**The densities of crystals of space group P4/mmm**

Calculations with PBE, performed in the unnamed plane-wave code, provide the densities of 16 crystals of space group P4/mmm, which are shown in the table. The column for mean atomic mass comes from the chemical formula alone and not from the calculations.

```
crystal     density (g/cm³)  mean atomic mass (u)
SrPtB2                7.823                  76.1
GeSn5                 6.976                 111.0
SnO2                  6.911                  50.2
In4TeS                5.536                 103.2
ScSb2N3               5.526                  55.1
AlRu3B2               5.523                  58.6
SrCoN2                5.380                  43.6
Cd4S                  4.582                  96.3
MgCd2TeSe2            4.552                  89.1
MgGe2                 4.408                  56.5
ZrAl3B3N              3.823                  27.3
B2SbP3                3.754                  39.4
SnS4                  3.619                  49.4
GeP2S4                3.489                  37.5
B2C                   2.667                  11.2
Mg3ZrN2               2.104                  32.0
```

A higher density usually goes together with a higher mean atomic mass in this table. A case that does not fit is that of SnO2 and Cd4S. The density is 6.911 g/cm³ for SnO2 and 4.582 g/cm³ for Cd4S, and the mean atomic mass is 50.2 u and 96.3 u, so the crystal with the higher density here has the lower mean atomic mass.

Cd4S has heavier atoms than SnO2, yet it is less dense. The reason is the volume per atom, which is 34.91 Å³ for Cd4S against 12.07 Å³ for SnO2. Although In4TeS and ScSb2N3 are almost equal in density, at 5.536 g/cm³ and 5.526 g/cm³, their mean atomic mass differs markedly: 103.2 u against 55.1 u. The values of density span the interval between Mg3ZrN2, at 2.104 g/cm³, and SrPtB2, at 7.823 g/cm³.